Calculations with rev-vdW-DF2 in VASP 6.6.1 gave the mean nearest-neighbour distance and density of states near the Fermi level of 10 crystals of three elements shown in the table.

```
crystal,structure,mean nearest-neighbour distance (Å),DOS within 0.2 eV of the Fermi level (states/eV per atom)
CrBC,R-3m,1.78,0.69
NbSbS4,P-6m2,2.58,0.67
LiIn2Sn,Heusler,3.20,0.65
TiSn2Te6,C2/m,2.87,0.63
CoAuSb4,C2/m,2.78,0.58
TaMoSe4,Pm,2.56,0.55
Pt2Bi2Te5,P-3m1,2.88,0.52
Ge2SnC,P3m1,2.19,0.44
CoBN2,P-6m2,1.63,0.39
HfTeSe,P-6m2,2.80,0.35
```

Density of states near the Fermi level and mean nearest-neighbour distance show no clear relation in this table. Among the crystals listed, mean nearest-neighbour distance is largest for LiIn2Sn and smallest for CoBN2, with 3.20 Å and 1.63 Å respectively.